I ran AM05 calculations in SIESTA on 11 crystals that contain cadmium, and the table below collects their band gap and mean nearest-neighbour distance.

| crystal | structure | band gap (eV) | mean nearest-neighbour distance (Å) |
|---|---|---|---|
| Ca3CdF8 | Cmmm | 5.201 | 2.36 |
| Al6Cd4SO12 | I-43m | 2.897 | 1.88 |
| BeCdO2 | P3m1 | 0.716 | 1.78 |
| Cd5TeS4 | I-4m2 | 0.560 | 2.58 |
| Cd2TeSe | R3m | 0.295 | 2.70 |
| CdS | rock salt | 0.157 | 2.71 |
| CdCu2SnTe2S2 | Fmm2 | 0.000 | 2.43 |
| La6InCdC2 | P4/mmm | 0.000 | 2.81 |
| CaCd2S3 | Cmmm | 0.000 | 2.59 |
| Cd2AuPtPb2 | F222 | 0.000 | 2.88 |
| LiCd | Fd-3m | 0.000 | 2.86 |

As a rule, the mean nearest-neighbour distance is smaller where the band gap is larger, with some exceptions. Cd2TeSe and CdCu2SnTe2S2 do not fit the tendency. With 0.295 eV against 0.000 eV, Cd2TeSe has the larger band gap, while its mean nearest-neighbour distance of 2.70 Å is larger than the 2.43 Å of CdCu2SnTe2S2.